# Change in volume per atom, distance to the site's neighbours and substitution energy in point defects in crystals that contain sulfur

Calculations with PBE+D3(BJ) in GPAW 26.7.0 give the change in volume per atom, distance to the site's neighbours and substitution energy of the 9 point defects in crystals that contain sulfur shown in the table.

```
crystal      crystal structure                      defect  change in volume (%)  mean distance to neighbours (Å)  substitution energy (eV)
PtSeS                     P3m1  Al-doped, cell of 24 atoms                  -1.4                           2.5235                      -0.9
Bi2Sb2Se3S3                R3m  Cl-doped, cell of 30 atoms                   1.0                           3.0936                      -0.2
Ta3NbS8                   Pmm2  Se-doped, cell of 24 atoms                   0.8                           2.5949                       0.5
HfTeS                     P3m1   I-doped, cell of 27 atoms                   3.6                           2.9228                       1.1
Sn4Se7S                     Pm   P-doped, cell of 24 atoms                  -3.4                           2.6206                       1.6
VMoSe2S2                  P3m1  Sb-doped, cell of 24 atoms                  -0.1                           2.7810                       1.7
MoS2                  P6_3/mmc  As-doped, cell of 24 atoms                  -0.5                           2.5253                       2.0
Mo2SeS3                  P-6m2  Fe-doped, cell of 36 atoms                  -0.6                           2.3696                       2.5
Mo4TeSe3S4                P3m1  Bi-doped, cell of 36 atoms                   2.8                           2.9109                       4.5
```

I-doped HfTeS has the largest change in volume per atom in the table, at 3.6 %, and P-doped Sn4Se7S the smallest, at -3.4 %. Crystals with a larger distance to the site's neighbours generally have a larger change in volume per atom. Although the distance to the site's neighbours of P-doped Sn4Se7S is larger than that of As-doped MoS2 (2.6206 Å against 2.5253 Å), its change in volume per atom is smaller (-3.4 % against -0.5 %). The distance to the site's neighbours of Se-doped Ta3NbS8 (2.5949 Å) is close to that of P-doped Sn4Se7S (2.6206 Å), while the change in volume per atom is 0.8 % and -3.4 % respectively.